I ran LDA calculations in CP2K for 16 crystals of space group P-43m, and the table collects their bulk modulus, Debye temperature and band gap.

| crystal | bulk modulus (GPa) | elastic Debye temperature (K) | band gap (eV) |
|---|---|---|---|
| Zn4SeS3 | 83 | 343 | 1.76 |
| Al4As3P | 78 | 424 | 1.38 |
| Al4AsP3 | 85 | 500 | 1.22 |
| GaAl3As4 | 74 | 379 | 1.10 |
| Al4Sb3As | 60 | 315 | 0.80 |
| B4AsN3 | 278 | 1265 | 0.78 |
| Al4SbAs3 | 69 | 363 | 0.77 |
| B4P3N | 200 | 1193 | 0.59 |
| Si5Ge3 | 89 | 502 | 0.42 |
| B4As3N | 174 | 804 | 0.41 |
| Si7Ge | 94 | 584 | 0.35 |
| Cd3HgTe4 | 45 | 158 | 0.29 |
| Hg3PbSe4 | 51 | 84 | 0.25 |
| Si7Sn | 88 | 515 | 0.22 |
| GaIn3Sb4 | 49 | 209 | 0.00 |
| Hg4Te3S | 50 | 128 | 0.00 |

- Crystals with a higher Debye temperature mostly have a higher bulk modulus as well, though not in every case.
- One case against the trend: for GaAl3As4 the Debye temperature is 379 K and the bulk modulus is 74 GPa, for Zn4SeS3 the Debye temperature is 343 K and the bulk modulus is 83 GPa. The higher Debye temperature here comes with the lower bulk modulus.
- Of all entries, B4AsN3 has the highest Debye temperature, at 1265 K, and Hg3PbSe4 has the lowest, at 84 K.
- The 3 crystals that contain boron have a mean Debye temperature of 1087 K. The others average 346 K.